For 8 sheets that contain indium, the band gap and energy above the bulk were computed at the rev-vdW-DF2 level with VASP. The results are collected in the table.

| crystal | form | band gap (eV) | energy above the bulk (J/m²) |
|---|---|---|---|
| GaInTeSe | 2 layers | 0.67 | 0.367 |
| In2Te3 | 3 layers | 0.00 | 0.409 |
| Ga3InSe4 | 2 layers | 1.14 | 0.250 |
| InBr3 | 3 layers | 2.42 | 0.192 |
| InI | single layer | 2.28 | 0.348 |
| Ga2InTeSe2 | 2 layers | 0.87 | 0.261 |
| InSbTe3 | 2 layers | 0.00 | 0.380 |
| In2BrCl | 2 layers | 1.45 | 0.314 |

Crystals with a larger band gap tend to have a lower energy above the bulk. An exception is formed by InI and Ga3InSe4: the band gap of InI (2.28 eV) is larger than that of Ga3InSe4 (1.14 eV), yet its energy above the bulk (0.348 J/m²) is higher than that of Ga3InSe4 (0.250 J/m²). Of all entries, the energy above the bulk is highest for In2Te3 (0.409 J/m²) and lowest for InBr3 (0.192 J/m²). The 4 crystals that contain tellurium have a mean energy above the bulk of 0.354 J/m², the others one of 0.276 J/m².